Using GPAW with PW91, we computed the minimum direct gaps of 12 crystals of two elements. The results are listed in the table. The atomic positions and cell shapes came from an earlier relaxation with r2SCAN. The column with the mean atomic mass was added from the formulas and was not an output of the calculations.

<table>
<tr><th>crystal</th><th>minimum direct gap (eV)</th><th>mean atomic mass (u)</th></tr>
<tr><td>Ru2Ge3 (P-4c2)</td><td>0.34</td><td>84</td></tr>
<tr><td>SiC (wurtzite)</td><td>4.00</td><td>20</td></tr>
<tr><td>MgO (wurtzite)</td><td>3.59</td><td>20</td></tr>
<tr><td>FeP2 (Pnnm)</td><td>0.65</td><td>39</td></tr>
<tr><td>SnO2 (Pbcn)</td><td>1.44</td><td>50</td></tr>
<tr><td>RuP4 (P2_1/c)</td><td>0.85</td><td>45</td></tr>
<tr><td>Nb2O5 (I4/mmm)</td><td>0.84</td><td>38</td></tr>
<tr><td>InI (Cmcm)</td><td>1.32</td><td>121</td></tr>
<tr><td>SiO2 (P3_221)</td><td>6.29</td><td>20</td></tr>
<tr><td>WS3 (P4/ncc)</td><td>1.02</td><td>70</td></tr>
<tr><td>BeF2 (P3_121)</td><td>8.83</td><td>16</td></tr>
<tr><td>CdTe (zinc blende)</td><td>0.65</td><td>120</td></tr>
</table>

I found that a larger minimum direct gap usually went together with a lower mean atomic mass. This did not hold for InI and FeP2. The minimum direct gap of InI was larger, 1.32 eV against 0.65 eV, yet its mean atomic mass was higher, 121 u against 39 u. At the top end, the minimum direct gap of BeF2 was 8.83 eV. At the bottom end was Ru2Ge3, with a minimum direct gap of 0.34 eV.